The table lists the density and lattice parameter a of 7 crystals with the cubic perovskite structure that contain hydrogen, calculated with PBE in GPAW.

```
crystal,density (g/cm³),a (Å)
KTiH3,2.36,3.9842
KNbH3,3.56,3.9776
KCrH3,2.63,3.9003
ZnInH3,5.28,3.8620
KCuH3,3.38,3.7323
ZnAgH3,5.96,3.6620
ZnCuH3,5.01,3.5250
```

ZnAgH3 shows the highest density, 5.96 g/cm³, while KTiH3 shows the lowest density, 2.36 g/cm³. As a rule, though with exceptions, the crystals with a higher density have a smaller lattice parameter a. KNbH3 and KCrH3 run against this tendency: KNbH3 has the higher density (3.56 g/cm³ against 2.63 g/cm³), yet its lattice parameter a is larger (3.9776 Å against 3.9003 Å).